Here we list 14 crystals of space group Cm together with their band gap, mean nearest-neighbour distance and density. The values are results of LDA calculations that we run in VASP. The mean atomic mass is not a calculated result. It follows from the formula.

| crystal | mean atomic mass (u) | band gap (eV) | mean nearest-neighbour distance (Å) | density (g/cm³) |
|---|---|---|---|---|
| Al3B3As2N4 | 27 | 0.0 | 1.658 | 3.24 |
| Al3B3Sb2N4 | 34 | 0.0 | 1.735 | 4.20 |
| VCd2AsO7 | 42 | 2.9 | 1.789 | 5.19 |
| Na4SiGeO6 | 24 | 3.4 | 1.860 | 3.13 |
| InAlN2 | 42 | 1.3 | 1.946 | 5.63 |
| MgZnO2 | 30 | 2.0 | 1.948 | 4.41 |
| TaNbN2 | 75 | 0.0 | 2.070 | 11.32 |
| WMoN2 | 77 | 0.0 | 2.136 | 13.05 |
| Be6TeSe5 | 48 | 2.1 | 2.217 | 4.61 |
| TaCrWAsP2 | 92 | 0.0 | 2.416 | 10.72 |
| PdWSi | 106 | 0.0 | 2.506 | 12.57 |
| AlGaIn4As6 | 84 | 0.0 | 2.531 | 5.42 |
| GePbSe3 | 103 | 0.0 | 2.549 | 6.51 |
| Al3In3Sb5P | 89 | 0.5 | 2.571 | 5.00 |

The table places WMoN2 at one end of the density range, with 13.05 g/cm³, and Na4SiGeO6 at the other, with 3.13 g/cm³. The table shows a tendency for density and mean atomic mass to rise together. Compare WMoN2 with GePbSe3: WMoN2 has the higher density, 13.05 g/cm³ against 6.51 g/cm³, while its mean atomic mass of 77 u is lower than the 103 u of GePbSe3. With a volume per atom of 26.360 Å³ against 9.795 Å³, GePbSe3 spreads its mass over more space than WMoN2 does. That is why it is less dense even with the heavier atoms. InAlN2 and Al3In3Sb5P likewise go against it. With 5.63 g/cm³, InAlN2 has a higher density than Al3In3Sb5P with 5.00 g/cm³, yet the mean atomic mass of InAlN2 (42 u) is lower than that of Al3In3Sb5P (89 u). Although Al3In3Sb5P has the heavier atoms, it has the lower density. Its volume per atom of 29.507 Å³, against 12.530 Å³ for InAlN2, more than makes up for the extra mass. The 3 crystals that contain tungsten have a mean density of 12.11 g/cm³, the others one of 5.33 g/cm³.